**Minimum direct gaps across crystals of space group P3m1 that contain sulfur**

Using GPAW with HSE06@PBE, we computed the minimum direct gaps of 12 crystals of space group P3m1 that contain sulfur. The table summarizes the results. Before these calculations, the crystal structures were relaxed with rev-vdW-DF2. The mean atomic mass is not a calculated result but follows from the formula.

<table>
<tr><th>crystal</th><th>mean atomic mass (u)</th><th>minimum direct gap (eV)</th></tr>
<tr><td>Hf4Se7S</td><td>108.23</td><td>2.2</td></tr>
<tr><td>Mo2Te3S</td><td>101.13</td><td>1.0</td></tr>
<tr><td>InBiS2</td><td>96.98</td><td>2.2</td></tr>
<tr><td>Hf3Se2S4</td><td>91.29</td><td>2.3</td></tr>
<tr><td>W4SeS7</td><td>86.56</td><td>1.8</td></tr>
<tr><td>ZrPtSe2S2</td><td>84.73</td><td>2.0</td></tr>
<tr><td>BePbSeS</td><td>81.81</td><td>1.3</td></tr>
<tr><td>PtSO</td><td>81.05</td><td>2.2</td></tr>
<tr><td>Mo2Se3S</td><td>76.81</td><td>1.7</td></tr>
<tr><td>ZrSnSe2S2</td><td>72.00</td><td>1.6</td></tr>
<tr><td>Zn2GeS3</td><td>49.93</td><td>2.1</td></tr>
<tr><td>ZrSO</td><td>46.43</td><td>3.5</td></tr>
</table>

The largest minimum direct gap in the table belongs to ZrSO (3.5 eV), the smallest to Mo2Te3S (1.0 eV). Within this set, mean atomic mass and minimum direct gap appear unrelated.